The table lists the band gap and elastic constant C13 of 10 crystals that contain sulfur. All values were calculated with r2SCAN in VASP 6.6.1.

```
crystal	band gap (eV)	C13 (GPa)
MgS (wurtzite)	4.2	43.50
Al3CuAs2S2 (P-4m2)	1.6	62.54
BeS (wurtzite)	4.1	36.75
Cd2TeS (I-42d)	1.2	43.73
BaCu2S2 (I4/mmm)	0.7	45.27
MgHgS2 (R-3m)	1.9	31.30
MgSnPbS3 (P3m1)	0.3	47.19
Ge2TeS (P4/mmm)	0.0	3.25
TlCuS2 (P-4m2)	0.0	54.35
Al4SeC2S (I-4)	1.9	87.90
```

Compare the elastic constant C13 with the band gap. No clear pattern appears. Al4SeC2S has the highest elastic constant C13, with 87.90 GPa. Ge2TeS has the lowest, with 3.25 GPa. MgS (43.50 GPa) and Cd2TeS (43.73 GPa) are close in elastic constant C13. In band gap they are far apart, at 4.2 eV and 1.2 eV.